### Point defects in crystals that contain hafnium, calculated change in volume per atom and distance to the site's neighbours

The table lists change in volume per atom and distance to the site's neighbours for 11 point defects in crystals that contain hafnium. All values were calculated with SevenNet-l3i5 in SevenNet.

```
crystal     crystal structure                      defect  change in volume (%)  mean distance to neighbours (Å)
Hf5NbCN5                 P3m1   V-doped, cell of 36 atoms                 -1.02                           2.2099
Hf2TiN3                I4/mmm  Zr-doped, cell of 30 atoms                  0.29                           2.2660
Zr3HfC4                 Pm-3m  Ti-doped, cell of 32 atoms                 -1.33                           2.2796
Zr2HfN3                  Immm                     6.67% O                 -0.04                           2.3103
Hf6CN3                     Pm                    8.33% Zr                  0.34                           2.3163
Hf3Nb2C5                 R-3m   N-doped, cell of 30 atoms                 -0.24                           2.3170
Hf2TaNbC4                C2/m                     12.5% Y                  1.41                           2.3945
HfN                 rock salt                      3.7% S                  1.35                           2.4280
Zr3HfCN3                  R3m   S-doped, cell of 32 atoms                  2.51                           2.4753
Zr2HfTi2N5                R3m                       20% S                  9.38                           2.5800
Hf3Ge2                 P4/mbm  Sc-doped, cell of 30 atoms                  0.21                           2.8230
```

The change in volume per atom and the distance to the site's neighbours tend to increase together in this table. The tendency does not hold for Hf2TaNbC4 with 12.5% Y and Sc-doped Hf3Ge2. Here Hf2TaNbC4 with 12.5% Y has the larger change in volume per atom, 1.41 % against 0.21 %, but a smaller distance to the site's neighbours, 2.3945 Å against 2.8230 Å. The largest change in volume per atom is found for Zr2HfTi2N5 with 20% S, with 9.38 %. The smallest is found for Ti-doped Zr3HfC4, with -1.33 %.